Here are 7 crystals that contain platinum with their density and volume per atom. The values were calculated with PBE, using VASP.

| crystal | structure | density (g/cm³) | volume per atom (Å³) |
|---|---|---|---|
| Ni3Pt | C2/m | 12.569 | 12.259 |
| Mn6CoPt5 | Pmmm | 12.958 | 14.566 |
| TiPtSi2 | P2_1/m | 7.862 | 15.794 |
| ZnPt5As | P4/mmm | 16.470 | 16.070 |
| CdPt5P | P4/mmm | 16.499 | 16.086 |
| Y3Ga9Pt2 | Immm | 8.122 | 18.756 |
| BaPtAs | P2_13 | 8.520 | 26.462 |

The volume per atom is largest for BaPtAs (26.462 Å³) and smallest for Ni3Pt (12.259 Å³). There is no clear pattern linking the density to the volume per atom in these data. Density is mean atomic mass over volume per atom. With u for the mass and Å³ for the volume, a factor of 1.6605 turns this into g/cm³.